The 9 crystals of 5 elements in the table below were treated with PET-OMAD-S in UPET 0.3.1, and their calculated Poisson's ratio, elastic constant C13 and Young's modulus are listed.

\begin{tabular}{lrrrr}
\hline
crystal & structure & Poisson's ratio & C13 (GPa) & Young's modulus (GPa) \\
\hline
HfTiNb2C2N2 & P3m1 & 0.2848 & 134.3 & 338.3 \\
ZnBeGeSnP4 & I-4 & 0.2538 & 57.0 & 114.6 \\
BaSrWMoO8 & I-4 & 0.3127 & 43.4 & 72.0 \\
ZnCuAgGeS4 & I-4 & 0.3437 & 64.8 & 70.8 \\
ZnCuAgSiSe4 & I-4 & 0.3448 & 57.0 & 61.6 \\
ZnBe2Cd3Se5S & P3m1 & 0.3316 & 39.6 & 60.3 \\
CuAgHgSiSe4 & I-4 & 0.3548 & 52.0 & 53.4 \\
Zn2CdHg3Se3S3 & P31m & 0.3589 & 40.0 & 49.4 \\
ZnCd2HgSe2S2 & R3m & 0.3590 & 40.7 & 48.6 \\
\hline
\end{tabular}

Of the crystals considered, ZnCd2HgSe2S2 has the highest Poisson's ratio, at 0.3590, whereas ZnBeGeSnP4, at 0.2538, has the lowest. Broadly speaking, the Young's modulus and the Poisson's ratio move in opposite directions: where the former is higher, the latter is usually lower.

HfTiNb2C2N2 and ZnBeGeSnP4 depart from this pattern: with 338.3 GPa against 114.6 GPa, HfTiNb2C2N2 has the higher Young's modulus, yet its Poisson's ratio of 0.2848 is higher than the 0.2538 found for ZnBeGeSnP4. The mean Poisson's ratio is 0.3498 for the 5 crystals that contain selenium and 0.2988 for those that do not.